**Calculated mean nearest-neighbour distance and surface energy for films with (11-20) faces**

I ran PET-OMAD-S+D3(BJ) calculations in UPET for 12 films with (11-20) faces, and the table collects the resulting mean nearest-neighbour distance and surface energy.

| crystal | crystal structure | film | mean nearest-neighbour distance (Å) | surface energy (J/m²) |
|---|---|---|---|---|
| Al4C3(11-20) | R-3m | 8.4 Å | 1.95 | 2.450 |
| ZnSiN2(11-20) | R3m | 4.6 Å | 1.74 | 1.899 |
| InN(11-20) | wurtzite | 7.2 Å | 2.09 | 1.777 |
| Al2AsP(11-20) | R3m | 6.0 Å | 2.36 | 1.191 |
| Al4InP5(11-20) | R3m | 7.8 Å | 2.34 | 1.181 |
| Al2InP3(11-20) | P3m1 | 6.0 Å | 2.36 | 1.176 |
| Ga2BSbAs2(11-20) | P3m1 | 9.7 Å | 2.26 | 1.013 |
| AlIn2AsP2(11-20) | P3m1 | 6.1 Å | 2.45 | 0.959 |
| Al2InSb3(11-20) | P3m1 | 8.8 Å | 2.67 | 0.756 |
| ZnS(11-20) | wurtzite | 7.6 Å | 2.25 | 0.737 |
| GaInSbAs(11-20) | P3m1 | 10.7 Å | 2.52 | 0.727 |
| MgTe(11-20) | wurtzite | 9.2 Å | 2.72 | 0.505 |

Crystals with a larger mean nearest-neighbour distance mostly turn out to have a lower surface energy. The tendency does not hold for Al2AsP(11-20) compared with ZnS(11-20). Although the mean nearest-neighbour distance of Al2AsP(11-20) is larger (2.36 Å against 2.25 Å), its surface energy, 1.191 J/m², is higher than the 0.737 J/m² of ZnS(11-20). If I sort the table by surface energy, Al4C3(11-20) comes out on top at 2.450 J/m² and MgTe(11-20) at the bottom at 0.505 J/m².